We calculated the minimum direct gaps of 17 crystals that contain titanium with r2SCAN in VASP 6.6.1. The table gives the values. Structural relaxation had been carried out earlier with PBE, and the relaxed structures were used as given. The mean atomic mass was taken from the chemical formula and was not calculated.

```
crystal	structure	minimum direct gap (eV)	mean atomic mass (u)
Sr2TiSnO6	Fm-3m	3.48	43.8
ZrTiO4	P2_1/m	3.18	33.8
Zr2HfTiSe8	P-42m	0.56	86.7
Zr2TiO6	P-3m1	2.40	36.3
TiNiSi	half-Heusler	1.54	44.9
SrTiO3	I4/mcm	2.27	36.7
TiSn3TeS7	R3m	0.50	63.0
Zr2HfTiO8	P-4m2	2.66	44.7
RbNaTiF6	F-43m	5.35	30.0
HfTiO4	I4_1md	2.87	48.4
Sr2HfTiO6	P4mm	2.64	49.8
Ca2TiSnO6	Pmm2	3.64	34.3
TiO2	Pbcn	3.01	26.6
Ba3Ti2SnO9	Pmm2	3.04	51.4
ZrHfTi2O8	P2	3.23	41.1
ZrTiSn2O6	Pmm2	1.95	47.3
Ca2ZrTiO6	Pmm2	3.60	31.5
```

On the whole, the minimum direct gap was smaller where the mean atomic mass was higher, although the tendency was not strict. The tendency did not hold for Ba3Ti2SnO9 and SrTiO3. Although the mean atomic mass of Ba3Ti2SnO9 was higher (51.4 u, compared with 36.7 u), its minimum direct gap came out larger (3.04 eV, compared with 2.27 eV).